**Table: maximum zone-centre phonon frequency without LO shift, effective hole mass and transverse speed of sound of crystals of two elements**

This table holds maximum zone-centre phonon frequency without LO shift, effective hole mass and transverse speed of sound of 11 crystals of two elements, each computed with r2SCAN using GPAW.

```
crystal     structure  max. phonon at Γ, no LO shift (cm⁻¹)  hole mass (mₑ)  transverse speed of sound (km/s)
CsF         rock salt                                 123.9             2.0                              1.51
CsI         rock salt                                  62.0             1.4                              1.13
NaBr        rock salt                                 141.2             1.1                              2.05
OsAs2            Pnnm                                 323.3             1.0                              3.50
LiI         rock salt                                 132.6             0.9                              1.85
CuBr      zinc blende                                 135.5             0.6                              1.43
Li2Se    antifluorite                                 348.4             0.6                              3.13
SrS         rock salt                                 186.7             0.6                              3.13
CaSe        rock salt                                 180.9             0.4                              3.09
InP       zinc blende                                 296.2             0.2                              2.71
SiGe      zinc blende                                 420.4             0.2                              4.02
```

Where the maximum zone-centre phonon frequency without LO shift is higher, the effective hole mass is smaller in most cases. OsAs2 and CuBr run against this: OsAs2 has the higher maximum zone-centre phonon frequency without LO shift (323.3 cm⁻¹ against 135.5 cm⁻¹), yet its effective hole mass is larger, 1.0 mₑ against 0.6 mₑ.